Calculations with PBE, run in GPAW 26.7.0, supplied the lattice parameter c, maximum atomic spin moment and band gap of the 6 crystals of space group R-3c that contain oxygen collected in the table below.

| crystal | c (Å) | max. spin moment of an atom (μB) | band gap (eV) |
|---|---|---|---|
| YTiO3 | 13.051 | 0.7 | 0.0 |
| TlFeO3 | 13.289 | 2.8 | 0.0 |
| Fe2O3 | 13.374 | 0.9 | 0.0 |
| CoCO3 | 15.049 | 2.5 | 0.5 |
| FeCO3 | 15.305 | 3.5 | 0.0 |
| MnCO3 | 15.819 | 4.4 | 2.4 |

As a rule, crystals with a larger maximum atomic spin moment here also have a larger lattice parameter c, though the pattern is not without exceptions. TlFeO3 and Fe2O3 go against the tendency: TlFeO3 has the larger maximum atomic spin moment of the two (2.8 μB against 0.9 μB), while its lattice parameter c is smaller (13.289 Å against 13.374 Å). YTiO3 has the smallest maximum atomic spin moment in the table (0.7 μB), and MnCO3 the largest (4.4 μB). Averaged over the 3 crystals that contain carbon, the maximum atomic spin moment comes to 3.5 μB. The remaining crystals average 1.5 μB.